## Calculated band gaps for crystals that contain phosphorus

The following table gives calculated band gaps for 13 crystals that contain phosphorus. The calculations used LDA and were carried out with ABINIT. The geometries used here were obtained from an earlier relaxation with PBEsol. Mean atomic masses are included for reference. They follow from the formula of each crystal.

```
crystal              band gap (eV)  mean atomic mass (u)
B4P3N (P-43m)                  0.6                  18.8
BP (wurtzite)                  0.9                  20.9
Al2PN (P3m1)                   0.0                  24.7
Al2PN (P-4m2)                  0.0                  24.7
CuPN2 (I-42d)                  1.8                  30.6
GaAlP2 (I-42d)                 1.5                  39.7
Al3InP4 (P-43m)                1.6                  40.0
Ga2InB2P5 (I-4m2)              0.4                  43.1
Al2GaAsP2 (P3m1)               1.1                  43.4
VFeP (half-Heusler)            0.2                  45.9
AlIn2P3 (I-4m2)                1.1                  58.3
AlSb2P3 (I-4m2)                0.0                  60.6
In2SbP (R3m)                   0.0                  95.6
```

These data do not suggest a clear dependence of the mean atomic mass on the band gap.